## Band gaps calculated for crystals that contain indium

Using GPAW 26.7.0 with PBEsol, we computed the band gaps of 8 crystals that contain indium, and the table reports the results. The calculations start from structures that had been relaxed with LDA. Unlike the other columns, the mean atomic mass is fixed by the formula and was not calculated.

| crystal | mean atomic mass (u) | band gap (eV) |
|---|---|---|
| InAu2As (Pmn2_1) | 146 | 0.000 |
| Ga2InSb3 (Imm2) | 103 | 0.000 |
| GaInSbAs (P3m1) | 95 | 0.000 |
| GaInCo4 (P-6m2) | 70 | 0.000 |
| Ga2InP3 (Imm2) | 58 | 1.374 |
| Y3AlGaIn3N8 (Cm) | 51 | 1.180 |
| AlInS3 (P6_3/mmc) | 48 | 1.190 |
| InAlN2 (P3m1) | 42 | 0.701 |

Taking only the 3 crystals that contain aluminium, the mean band gap comes to 1.024 eV. Over all other entries it is 0.275 eV. As a rule, though not without exceptions, the crystals with the larger band gaps show the lower mean atomic masses. Ga2InP3 runs against this trend. Its band gap is larger than that of InAlN2 (1.374 eV against 0.701 eV), yet its mean atomic mass is higher (58 u against 42 u).